With PET-OMat-S in UPET, the maximum zone-centre phonon frequency without LO shift, mean nearest-neighbour distance and minimum optical phonon frequency were calculated for 10 crystals of four elements. The table collects the results.

```
crystal             max. phonon at Γ, no LO shift (cm⁻¹)  mean nearest-neighbour distance (Å)  min. optical phonon at Γ (cm⁻¹)
AlGa4InN6 (Cmmm)                                     658                               2.0978                               80
ZrCdSbN (P3m1)                                       679                               2.2800                               50
Ti2Fe4SnC (P4/mmm)                                   365                               2.4464                             -269
LaYTa2S8 (Cm)                                        437                               2.4547                              -64
MnFe2Ni8Pt (Pmm2)                                    273                               2.5032                               94
Al2GaInNi4 (Pmmm)                                    339                               2.5096                               87
TaCo2Ru2Mo (Imm2)                                    346                               2.5601                              -87
CaAlCuAs2 (Pmmm)                                     228                               2.6380                             -116
TiNb5Ru7W (Amm2)                                     256                               2.6467                              -70
ScGe2SbTe2 (P4mm)                                    203                               2.9539                              -35
```

No clear connection between minimum optical phonon frequency and mean nearest-neighbour distance can be seen in these data. Phonon frequencies below zero in this table are imaginary frequencies written with a minus sign. They show that the structure is not stable in this form.